Band gap, electron affinity and surface energy across films that contain phosphorus

Below are band gap, electron affinity and surface energy of 8 films that contain phosphorus, calculated with PBEsol using VASP.

| crystal | crystal structure | film | band gap (eV) | electron affinity (eV) | surface energy (J/m²) |
|---|---|---|---|---|---|
| GaIn2P3(100) | Imm2 | 6.1 Å | 0.492 | 4.76 | 0.77 |
| AlInAsP(11-20) | P3m1 | 8.2 Å | 1.605 | 3.87 | 0.65 |
| Al3As2P(11-20) | P3m1 | 4.0 Å | 1.957 | 3.82 | 0.70 |
| InP(110) | zinc blende | 8.4 Å | 1.272 | 3.96 | 0.67 |
| ZnIn4P4S(11-20) | R3m | 4.1 Å | 1.673 | 3.73 | 0.51 |
| Al3Sb2P(100) | Imm2 | 4.2 Å | 1.577 | 3.83 | 0.58 |
| AlGa2In3P6(100) | C2 | 12.0 Å | 1.193 | 4.18 | 0.73 |
| Al2GaIn2P5(11-20) | R3m | 6.0 Å | 0.518 | 4.95 | 0.84 |

At 1.957 eV, the band gap of Al3As2P(11-20) is the largest here. The band gap of GaIn2P3(100), 0.492 eV, is the smallest. A larger band gap usually goes with a smaller electron affinity. One exception is AlInAsP(11-20). Its band gap is larger than that of Al3Sb2P(100) (1.605 eV vs 1.577 eV), but its electron affinity is larger (3.87 eV vs 3.83 eV). For the 3 entries that contain gallium, the band gap averages 0.734 eV. The remaining ones average 1.617 eV.